## Mean nearest-neighbour distance, shear modulus, transverse speed of sound and formation energy for a set of crystals of space group R3m

Values of mean nearest-neighbour distance, shear modulus, transverse speed of sound and formation energy were computed with HSE06 in the unnamed plane-wave code for 6 crystals of space group R3m. They are listed below.

```
crystal	mean nearest-neighbour distance (Å)	shear modulus (GPa)	transverse speed of sound (km/s)	formation energy (eV/atom)
ZnS	2.3489	34.27	2.9	-0.97
ZnSe	2.4682	28.76	2.4	-0.87
Ti7TaC4	2.0862	74.97	3.6	-0.79
Ti7NbC4	2.0876	74.01	3.9	-0.78
GaIn3Sb2P2	2.5778	31.02	2.4	-0.25
BiSb7	2.9133	24.30	1.9	0.00
```

For most crystals in the table, a larger mean nearest-neighbour distance corresponds to a lower shear modulus. GaIn3Sb2P2 has a larger mean nearest-neighbour distance than ZnSe (2.5778 Å against 2.4682 Å), but its shear modulus is higher (31.02 GPa against 28.76 GPa).